**Results for films with (110) faces: work function and mean nearest-neighbour distance**

We report the work function and mean nearest-neighbour distance of 10 films with (110) faces. All values were computed with PBEsol in VASP 6.6.1.

| crystal | crystal structure | film | work function (eV) | mean nearest-neighbour distance (Å) |
|---|---|---|---|---|
| Sc2InS3(110) | – | 11 Å, In at the surface | 3.694 | 2.58 |
| ScNiSb(110) | half-Heusler | 6.4 Å | 4.057 | 2.53 |
| AlNi(110) | – | 8 Å, Al at the surface | 4.798 | 2.43 |
| FeNi(110) | P4/mmm | 6.9 Å | 4.631 | 2.40 |
| NiCu(110) | P4/mmm | 3.5 Å | 5.041 | 2.39 |
| HfC(110) | rock salt | 9.8 Å | 3.602 | 2.21 |
| AlGaCo2(110) | – | 8 Å, Ga at the surface | 4.958 | 2.42 |
| Pd(110) | fcc | 5.5 Å | 5.080 | 2.68 |
| Al2AsN(110) | – | 8 Å, N at the surface | 4.875 | 2.06 |
| AlPt(110) | – | 9 Å, Al at the surface | 4.779 | 2.58 |

We find no clear trend between the mean nearest-neighbour distance and the work function. For the 4 crystals that contain aluminium, the work function averages 4.853 eV. For the others, it averages 4.351 eV. The work function spans from 3.602 eV for HfC(110) to 5.080 eV for Pd(110).